The band gaps of crystals that contain nitrogen

The values in the table were not taken from experiment but calculated with WC in GPAW: they gave the band gaps of 11 crystals that contain nitrogen. The calculations started from structures that had been relaxed with r2SCAN. The column for mean atomic mass did not come from the calculations. It was worked out from the formula. Band gaps calculated with WC are usually smaller than measured ones.

| crystal | mean atomic mass (u) | band gap (eV) |
|---|---|---|
| AlB5N6 (R3) | 13.8 | 5.07 |
| Si5GeN8 (Pm) | 23.2 | 3.98 |
| AlGaSbN (Pmm2) | 58.1 | 0.00 |
| TaNbN2 (P3m1) | 75.5 | 0.00 |
| Zr2HfTiN2 (Pm) | 72.8 | 0.00 |
| ZnGeN2 (Pna2_1) | 41.5 | 1.85 |
| HfSi2N4 (P2_1/m) | 41.5 | 2.28 |
| GaInN2 (R-3m) | 53.1 | 0.48 |
| Sc2Al2GaN5 (C2/m) | 28.4 | 1.13 |
| Ta4Ru2N3 (C2/m) | 107.6 | 0.00 |
| GaIn3N4 (Pm) | 58.8 | 0.00 |

Crystals with a larger band gap mostly had a lower mean atomic mass, though the tendency was not strict. For HfSi2N4 compared with Sc2Al2GaN5, the tendency was reversed. The band gap was 2.28 eV against 1.13 eV, while the mean atomic mass was 41.5 u against 28.4 u, so HfSi2N4 had the larger band gap and still the higher mean atomic mass.